## Density of states near the Fermi level and Fermi velocity for a set of crystals of four elements

For 11 crystals of four elements, the table gives the density of states near the Fermi level and Fermi velocity as calculated with PBE. The calculations were run in FLEUR MaX-R8.1. The crystal structures were relaxed beforehand with a different method, PBEsol.

```
crystal   structure  DOS within 0.2 eV of the Fermi level (states/eV per atom)  mean Fermi velocity (×10⁵ m/s)
NiPdPtRu       Pmmm                                                      1.488                            3.04
NbCoNiRu       Pmmm                                                      0.851                            3.14
VMoSiC         P3m1                                                      0.752                            2.48
TaVRuW        F-43m                                                      0.588                            3.05
MgZrZnRu      F-43m                                                      0.663                            4.18
ZrVCN          P3m1                                                      0.695                            2.55
IrRuSiGe       P4mm                                                      0.472                            4.99
NbMoCN         P3m1                                                      0.184                            3.70
NbVBC          P3m1                                                      0.455                            5.31
TiAlCoPt       Pmmm                                                      0.836                            2.74
CrWCN          P3m1                                                      0.521                            3.50
```

The density of states near the Fermi level ranges from 0.184 states/eV per atom for NbMoCN to 1.488 states/eV per atom for NiPdPtRu. Looking down the columns, the crystals with the higher Fermi velocity usually have the lower density of states near the Fermi level.

NiPdPtRu and VMoSiC go against this. The Fermi velocity of NiPdPtRu is higher (3.04 ×10⁵ m/s against 2.48 ×10⁵ m/s), but its density of states near the Fermi level is higher than that of VMoSiC (1.488 states/eV per atom against 0.752 states/eV per atom). With Fermi velocities of 3.04 ×10⁵ m/s and 3.05 ×10⁵ m/s, NiPdPtRu and TaVRuW hardly differ in this respect. In density of states near the Fermi level, though, they are clearly apart: 1.488 states/eV per atom for NiPdPtRu and 0.588 states/eV per atom for TaVRuW.